The following table gives change in volume per atom and distance to the site's neighbours for 15 point defects in crystals that contain indium, as calculated by the unnamed code at the PBE level.

```
crystal     crystal structure                      defect  change in volume (%)  mean distance to neighbours (Å)
In2Au            antifluorite  Pd-doped, cell of 24 atoms                 −0.88                             2.82
AlInBiAs                  R3m  Si-doped, cell of 28 atoms                 −0.28                             2.57
InP                  wurtzite  Pb-doped, cell of 36 atoms                  1.53                             2.71
Ga2InAs2P                P3m1                      25% Si                 −0.65                             2.42
AlIn3As2P2                R3m                      25% Ge                  1.79                             2.66
Sc4AlInN6                C2/m  Cd-doped, cell of 24 atoms                  1.40                             2.34
GaIn3As2P2                R3m  Si-doped, cell of 32 atoms                 −0.45                             2.50
In6SbAs5                   Pm                    8.33% Cd                 −0.34                             2.67
AlIn3As4                P-43m  Cd-doped, cell of 32 atoms                  1.38                             2.66
InSb              zinc blende  Pb-doped, cell of 32 atoms                  1.26                             2.98
In2AsP                    R3m  Sn-doped, cell of 28 atoms                  1.72                             2.78
In4AsP3                 P-43m  Sn-doped, cell of 32 atoms                  2.21                             2.77
In6Sb2As3P               P3m1                    4.17% Hg                 −0.22                             2.95
Ga2In2AsP3               Cmm2  Sb-doped, cell of 32 atoms                  1.48                             2.69
GaInN2                     Cm   C-doped, cell of 36 atoms                  0.55                             2.10
```

Of all entries, Pb-doped InSb has the largest distance to the site's neighbours, at 2.98 Å, and C-doped GaInN2 the smallest, at 2.10 Å. In this table, distance to the site's neighbours does not follow change in volume per atom in any clear way. Crystals that contain gallium (4 entries) have a mean distance to the site's neighbours of 2.43 Å, the others one of 2.72 Å.